### Computed density and lattice parameter a of crystals of space group Fm-3m that contain oxygen

The table below lists the density and lattice parameter a of 18 crystals of space group Fm-3m that contain oxygen, calculated with r2SCAN in VASP.

| crystal | density (g/cm³) | a (Å) |
|---|---|---|
| Ca6SiSnO2 | 3.210 | 9.5370 |
| Ba2ZrPbO6 | 7.264 | 8.4892 |
| Ba2CdWO6 | 7.523 | 8.3817 |
| Sr2ZrPbO6 | 6.439 | 8.3759 |
| Ba2ZrSnO6 | 6.655 | 8.3370 |
| La2ScInO6 | 6.440 | 8.1949 |
| KHf2BiO6 | 8.490 | 8.1855 |
| Rb2BiAsO6 | 6.795 | 8.1355 |
| Ba2ZrGeO6 | 6.700 | 8.0922 |
| Ca2ZrTiO6 | 4.137 | 7.9691 |
| La2ScGaO6 | 6.505 | 7.9304 |
| Rb2NbVO6 | 5.541 | 7.8967 |
| Sr2LiReO6 | 6.345 | 7.8628 |
| SrTi2PbO6 | 6.671 | 7.8538 |
| KBaV2O6 | 5.401 | 7.7215 |
| La2AlFeO6 | 6.642 | 7.7005 |
| TiCd2SiO6 | 6.460 | 7.4167 |
| LuAl2BiO6 | 8.743 | 7.4023 |

Across these crystals, the density gave no useful indication of the lattice parameter a. No conclusion was drawn on whether all listed crystals could be made, since calculations of this kind did not address that, and some were hypothetical.